For this numerical experiment the shear modulus and elastic constant C44 of 10 crystals of space group I-4m2 were calculated with PET-OMAD-S, using UPET, and the results are collected in the following table.

| crystal | shear modulus (GPa) | C44 (GPa) |
|---|---|---|
| NbNiRuSi2 | 70.46 | 64 |
| ScAl2In2N5 | 64.75 | 83 |
| La3Si2N3O4 | 59.00 | 88 |
| Ga5AsP4 | 43.60 | 57 |
| Al3Sb2P | 31.33 | 40 |
| Ga3BiAs2 | 28.70 | 37 |
| Nb2Ge2SnC | 20.03 | 30 |
| Cd4HgSeS4 | 15.42 | 23 |
| Mg5TeSe4 | 12.74 | 18 |
| KLiCdTe2 | 7.70 | 3 |

The elastic constant C44 of La3Si2N3O4, 88 GPa, is the highest in the set, whereas that of KLiCdTe2, 3 GPa, is the lowest. Crystals with a higher shear modulus tend to have a higher elastic constant C44 as well, although the trend is not strict. Not all crystals follow the trend, as NbNiRuSi2 and La3Si2N3O4 show. The shear modulus is higher for NbNiRuSi2 (70.46 GPa versus 59.00 GPa), but the elastic constant C44 of NbNiRuSi2, 64 GPa, is lower than that of La3Si2N3O4, 88 GPa.